Below are 18 crystals that contain rhenium. Their volume per atom and density were calculated with PBE. The program was the unnamed code. The mean atomic mass is not a result of the calculations. It follows from the formula.

```
crystal             volume per atom (Å³)  mean atomic mass (u)  density (g/cm³)
Os2Re (P6/mmm)                     14.78                   189            21.22
OsRe2 (P6/mmm)                     14.99                   188            20.78
AuRe2 (P6_3/mmc)                   15.82                   190            19.92
ReW (CsCl type)                    15.55                   185            19.76
Re3Bi (Cu3Au type)                 17.20                   192            18.53
PtReB (P4/mmm)                     13.10                   131            16.57
Re2Te (Pnnm)                       17.18                   167            16.11
Re2Sb (P6/mmm)                     18.32                   165            14.93
ZnRe2 (I4_1/amd)                   16.47                   146            14.72
RePb3 (Cu3Au type)                 25.16                   202            13.33
Zr3Ti3TaRe5 (P1)                   16.97                   127            12.47
Tl2Re (rutile)                     26.50                   198            12.43
RbRu2Re3 (P4/mmm)                  19.94                   141            11.74
Re2C3 (Pm-3m)                      12.11                    82            11.21
BeCdRe (P4/nmm)                    15.41                   103            11.05
ReBiH4 (F-43m)                     10.24                    67            10.79
Ti7Al5Re8 (P1)                     15.29                    98            10.64
ReBi2 (Pn-3m)                      35.35                   201             9.46
```

As a rule, a higher mean atomic mass goes with a larger volume per atom in this table. Not every pair follows the trend. For Os2Re, the mean atomic mass is 189 u and the volume per atom is 14.78 Å³. For Zr3Ti3TaRe5, they are 127 u and 16.97 Å³. So Os2Re has the higher mean atomic mass but the smaller volume per atom. ReBi2 has the largest volume per atom, with 35.35 Å³. ReBiH4 has the smallest, with 10.24 Å³. Volumes from PBE are usually a little too large. The densities are therefore slightly too low.